# Survey of net spin moment per atom, degree of spin polarisation near the Fermi level and density of states near the Fermi level in crystals that contain lanthanum

Here are 6 crystals that contain lanthanum with their net spin moment per atom, degree of spin polarisation near the Fermi level and density of states near the Fermi level. Every value was computed with RPBE, and the runs were done in GPAW. Before these calculations, all structures had been relaxed with PBE.

```
crystal             net moment per atom (μB)  degree of spin polarisation (%)  DOS within 0.2 eV of the Fermi level (states/eV per atom)
LaTiO3 (P3m1)                           0.20                            99.28                                                        0.5
La2AlFeO6 (P4/mmm)                      0.36                            25.03                                                        0.4
LaRu3Pb2 (P6/mmm)                       0.20                            23.97                                                        1.2
LaMnSi2 (Cmcm)                          0.47                            17.90                                                        0.4
LaFe3Sn2 (P6/mmm)                       1.02                            17.25                                                        0.9
La2CoNiS6 (R-3)                         0.10                            10.11                                                        0.5
```

The largest net spin moment per atom belongs to LaFe3Sn2 and the smallest net spin moment per atom to La2CoNiS6, with 1.02 μB and 0.10 μB respectively. The density of states near the Fermi level does not follow the net spin moment per atom in any obvious way here.